## Calculated Young's modulus and mean nearest-neighbour distance for crystals of four elements

Below are 14 crystals of four elements. For each, the Young's modulus and mean nearest-neighbour distance are given. The values come from PET-OMAD-S calculations in UPET.

```
crystal       structure  Young's modulus (GPa)  mean nearest-neighbour distance (Å)
Hf3TiC2N2          P4mm                    409                                 2.18
Ta3VMoC5            R3m                    403                                 2.17
Ta2NbWO8            P-1                    283                                 2.00
Ti6AlInC2        P4/mmm                    215                                 2.25
V2CuBiO7             C2                     67                                 1.78
Al5In2Sb2As5        R3m                     65                                 2.53
Al2Ga2InSb5         R3m                     64                                 2.67
NaLiCrO4           Cmcm                     45                                 1.79
Mg6Cd2SeS7           Cm                     42                                 2.46
LiIn2AgSe4          I-4                     38                                 2.56
VInCd2As4           I-4                     36                                 2.46
NbAs2PI2           Imm2                     35                                 2.56
CsPbI2Cl         P4/mmm                     18                                 3.21
Na3As2PI2          Fmm2                     18                                 2.73
```

The mean Young's modulus is 342 GPa for the 3 crystals that contain carbon, and 65 GPa for the rest. There is a negative tendency. Where the Young's modulus is higher, the mean nearest-neighbour distance is mostly smaller. Not every pair fits. For Hf3TiC2N2 the Young's modulus is 409 GPa and the mean nearest-neighbour distance is 2.18 Å. For V2CuBiO7 they are 67 GPa and 1.78 Å. The mean nearest-neighbour distance of Hf3TiC2N2 is larger, although its Young's modulus is higher. Not every crystal here has been made. Calculations of this kind cannot tell which ones can be.